### Calculated density of states near the Fermi level and work function for films with (11-20) faces

The table below lists the density of states near the Fermi level and work function of 10 films with (11-20) faces, calculated with vdW-DF-cx in VASP. Prior to these calculations, the structures had been relaxed with PBEsol.

| crystal | crystal structure | film | DOS within 0.2 eV of the Fermi level (states/eV per atom) | work function (eV) |
|---|---|---|---|---|
| HfVN2(11-20) | P-6m2 | 8.8 Å | 0.5 | 4.0 |
| TiRh(11-20) | R-3m | 7.3 Å | 1.2 | 4.0 |
| TiTaSiGe(11-20) | – | 7 Å, Ge at the surface | 0.8 | 4.7 |
| HfWC(11-20) | – | 8 Å, Hf at the surface | 0.7 | 3.7 |
| TiTaSiC(11-20) | – | 7 Å, C at the surface | 0.6 | 4.8 |
| TiTaSi2(11-20) | – | 7 Å, Si at the surface | 0.8 | 4.7 |
| TiTaAlSi(11-20) | – | 7 Å, Al at the surface | 0.9 | 3.8 |
| AlCo(11-20) | R-3m | 9.4 Å | 1.0 | 4.3 |
| Al3AsN2(11-20) | P3m1 | 9.8 Å | 0.1 | 4.0 |
| Hf3Ta2W5C5(11-20) | – | 8 Å, Ta at the surface | 0.6 | 4.0 |

The largest work function in the table belongs to TiTaSiC(11-20) (4.8 eV), whereas the smallest work function is found for HfWC(11-20) (3.7 eV). Comparing the columns for density of states near the Fermi level and work function reveals no consistent trend. For the rest of the table the mean work function is 4.0 eV, whereas for the 4 crystals that contain silicon it is 4.5 eV.